### Crystals of space group I-4m2 that contain aluminium and their elastic constant C12, density, elastic constant C13 and elastic constant C33

The table we put together listed the elastic constant C12, density, elastic constant C13 and elastic constant C33 of 8 crystals of space group I-4m2 that contain aluminium, all calculated with PET-OMAD-S in UPET.

```
crystal   C12 (GPa)  density (g/cm³)  C13 (GPa)  C33 (GPa)
Al3PN2           83              2.9      119.2     193.28
Al2InP2N         63              3.8       81.9     100.62
AlIn4P5          33              4.4       54.7      94.74
AlIn4As5         25              5.3       44.1      76.24
BaMgAl3          24              3.3       30.9      82.30
Al2InSb3         19              4.8       35.6      68.13
AlIn4Sb5         18              5.4       35.6      63.01
Al2GaSb3         17              4.7       34.8      73.39
```

We saw elastic constant C13 follow elastic constant C12 in the main, so that a higher elastic constant C12 usually went with a higher elastic constant C13. One exception was BaMgAl3 against AlIn4Sb5. BaMgAl3 had the higher elastic constant C12 (24 GPa against 18 GPa), yet its elastic constant C13 was lower, 30.9 GPa against 35.6 GPa. We grouped together the 3 crystals that contain phosphorus. Their elastic constant C13 averaged 85.3 GPa, while the other crystals averaged 36.2 GPa.